**Calculated band gaps for crystals that contain barium**

The table lists the band gaps of 8 crystals that contain barium, calculated with SCAN in GPAW 26.7.0. All calculations use structures previously relaxed with r2SCAN. Unlike the other columns, the mean atomic mass follows directly from the formula.

```
crystal            structure  mean atomic mass (u)  band gap (eV)
Ba2SrTi3O9            P4/mmm                  43.3           2.21
BaBe2Sb2              I4/mmm                  79.8           0.00
Ba4BiSb               P4/mmm                 146.7           0.00
BaCdAsF               P4/nmm                  85.9           1.23
BaSrNbAlO6             F-43m                  44.1           3.53
BaGe2              CdI2 type                  94.2           0.00
BaSnO3      cubic perovskite                  60.8           1.46
Ba2CoWO6               Fm-3m                  61.3           0.00
```

For the rest of the table the mean band gap is 0.31 eV, compared with 1.80 eV for the 4 crystals that contain oxygen. In most pairs, the crystal with the larger band gap has the lower mean atomic mass. BaCdAsF and Ba2CoWO6 run against this tendency: BaCdAsF has the larger band gap (1.23 eV against 0.00 eV), yet its mean atomic mass is higher, 85.9 u against 61.3 u.